### Single layers: band gap and mean nearest-neighbour distance

The table below gives the band gap and mean nearest-neighbour distance of 9 single layers, calculated with r2SCAN in VASP.

```
crystal     band gap (eV)  mean nearest-neighbour distance (Å)
WSnSeS3             0.000                                2.464
NbPtTe2S2           0.000                                2.501
HfTiTe2Se2          0.000                                2.662
TaWTeS3             0.000                                2.475
PtMoTeSe3           0.295                                2.512
BP                  1.098                                1.848
Ga6Te3Se2S          1.597                                2.485
W3MoSe6S2           1.629                                2.471
InBr3               3.564                                2.699
```

A mean band gap of 0.378 eV is found for the 5 crystals that contain tellurium, and one of 1.573 eV for those that do not. In this table the band gap and the mean nearest-neighbour distance vary without any obvious connection to one another.